# Worked example: substitution energy and change in volume per atom of germanium-doped crystals

The table below lists the substitution energy and change in volume per atom of 14 germanium-doped crystals, all calculated with MACE-MPA-0+D3(BJ) in MACE.

```
crystal,crystal structure,defect,substitution energy (eV),change in volume (%)
AlGa2SbP2,P3m1,"Ge-doped, cell of 24 atoms",1.06,0.9
CuSbS2,Pnma,"Ge-doped, cell of 32 atoms",1.59,0.6
Al2AsP,R3m,"Ge-doped, cell of 28 atoms",1.60,0.5
AlGa2As3,Imm2,"Ge-doped, cell of 30 atoms",1.17,0.4
AlAs,zinc blende,"Ge-doped, cell of 54 atoms",1.58,0.4
K2Be2AsP,P-6m2,"Ge-doped, cell of 24 atoms",1.85,0.3
GaTe,P-6m2,"Ge-doped, cell of 32 atoms",0.85,0.1
GaIn3O6,R3,"Ge-doped, cell of 40 atoms",0.77,-0.1
GaSe,P6_3/mmc,"Ge-doped, cell of 32 atoms",0.95,-0.3
Sb2TeSe2,R3m,"Ge-doped, cell of 35 atoms",0.10,-0.6
SnS2,CdI2 type,"Ge-doped, cell of 27 atoms",0.75,-1.0
Al3SbAs2,P3m1,"Ge-doped, cell of 24 atoms",0.52,-1.2
GaInAs2,R3m,"Ge-doped, cell of 28 atoms",0.68,-1.7
Sb2S3,C2/m,"Ge-doped, cell of 30 atoms",0.17,-2.7
```

Crystals with a larger change in volume per atom tend, on the whole, to have a higher substitution energy as well. This does not hold for every pair. Although the change in volume per atom of Ge-doped AlGa2SbP2 (0.9 %) is larger than that of Ge-doped K2Be2AsP (0.3 %), the substitution energy of Ge-doped AlGa2SbP2 is lower: 1.06 eV against 1.85 eV. Taking the 3 crystals that contain phosphorus on their own, we find a mean substitution energy of 1.50 eV. For the remainder the mean is 0.83 eV. The substitution energy is highest for Ge-doped K2Be2AsP (1.85 eV) and lowest for Ge-doped Sb2TeSe2 (0.10 eV). Each defect is neutral, and its energy is given for atoms exchanged with the pure elements.